Calculations with LDA in SIESTA yield the mean nearest-neighbour distance, interlayer binding energy and layer spacing of the 11 sheets that contain tellurium in the table.

```
crystal                          form  mean nearest-neighbour distance (Å)  binding energy of the two layers (J/m²)  layer spacing (Å)
Bi2TeSe2      turned 180°, Se over Bi                                 2.94                                    0.291              9.738
Cr2TeSe2      turned 180°, Te over Cr                                 2.54                                    0.342              9.017
ScBiTeSe2        parallel, Te over Se                                 2.81                                    0.163             10.373
InTe       parallel, Te over a hollow                                 2.78                                    0.225              8.584
ScSbTe3       turned 180°, Te over Sb                                 2.91                                    0.297             10.104
CoTe2            parallel, Te over Co                                 2.52                                    0.636              5.811
PtTe          turned 180°, Te over Te                                 2.61                                    0.441              7.076
Ga2TeSe       turned 180°, Te over Ga                                 2.49                                    0.183              8.079
SnBiSbTe4     turned 180°, Te over Te                                 3.06                                    0.132             14.897
MoTeS      parallel, Te over a hollow                                 2.51                                    0.365              6.332
WTeS              parallel, S over Te                                 2.51                                    0.169              7.109
```

In the table, the largest layer spacing belongs to SnBiSbTe4 (14.897 Å) and the smallest layer spacing to CoTe2 (5.811 Å). As a tendency, crystals whose mean nearest-neighbour distance is larger also have a larger layer spacing. A counterexample is CoTe2, whose mean nearest-neighbour distance of 2.52 Å is larger than the 2.49 Å of Ga2TeSe, while its layer spacing, 5.811 Å, is smaller than the 8.079 Å found for Ga2TeSe. The mean layer spacing is 11.669 Å for the 3 crystals that contain bismuth and 7.764 Å for all others.